The table below gives the elastic constant C12 and Young's modulus of 12 crystals of two elements, calculated with PET-OMAD-S in UPET 0.3.1.

| crystal | C12 (GPa) | Young's modulus (GPa) |
|---|---|---|
| LiCl (rock salt) | 20 | 57.0 |
| PtRu2 (CdI2 type) | 206 | 397.1 |
| SiS2 (I-42d) | −5 | 37.0 |
| IrRu (WC type) | 187 | 493.2 |
| HfB2 (P6/mmm) | 48 | 477.1 |
| Ta8W (I4/mmm) | 167 | 85.8 |
| AgAu (P4/mmm) | 90 | 104.3 |
| LiHg (CsCl type) | 34 | 43.8 |
| CoSb3 (Im-3) | 34 | 144.8 |
| BePd (CsCl type) | 142 | 177.3 |
| CdTe (zinc blende) | 35 | 36.7 |
| Si5Sn3 (P-4m2) | 30 | 81.5 |

Crystals with a higher elastic constant C12 tend, on the whole, to have a higher Young's modulus as well. This does not hold for Ta8W and HfB2. The elastic constant C12 of Ta8W is higher, at 167 GPa against 48 GPa, but its Young's modulus is lower, at 85.8 GPa against 477.1 GPa. The Young's modulus is highest for IrRu and lowest for CdTe, at 493.2 GPa and 36.7 GPa.